## Calculated transverse speed of sound, mean nearest-neighbour distance and shear modulus for crystals of four elements

This table gives calculated values of the transverse speed of sound, mean nearest-neighbour distance and shear modulus for 13 crystals of four elements. All calculations were carried out with PET-OMat-S in UPET.

```
crystal      structure  transverse speed of sound (km/s)  mean nearest-neighbour distance (Å)  shear modulus (GPa)
Ti4Ni3PtSi4      P-43m                               3.8                                2.435                   88
La2AlGaO6       P4/mmm                               4.0                                2.071                  110
CdHgSeS          I-4m2                               1.6                                2.617                   16
Cu6HS2Cl            C2                               1.7                                1.964                   17
Li2PtP2O7         Imma                               2.5                                1.654                   26
ScMnCoMo          P4mm                               3.0                                2.586                   66
Mg2CdHgTe4          Cm                               1.5                                2.832                   12
TiAlGa2P4           Pm                               2.9                                2.395                   28
AlIn2Cu3O6        C2/m                               3.0                                1.920                   54
Li2TaNbO6           R3                               3.4                                1.946                   68
TiTa2NbO8         Pmmm                               3.8                                2.012                  104
Nb2W2CN           P4mm                               3.4                                2.141                  140
CaCoNiSn2        I-4m2                               1.2                                2.693                    9
```

On the whole, the transverse speed of sound is higher where the shear modulus is higher. The trend does not hold everywhere. Compare Nb2W2CN and Ti4Ni3PtSi4, with a shear modulus of 140 GPa and 88 GPa respectively. Although Nb2W2CN has the higher shear modulus, its transverse speed of sound of 3.4 km/s is lower than the 3.8 km/s found for Ti4Ni3PtSi4. Of the crystals in the table, 3 contain niobium. Their mean shear modulus is 104 GPa, whereas that of the rest is 43 GPa.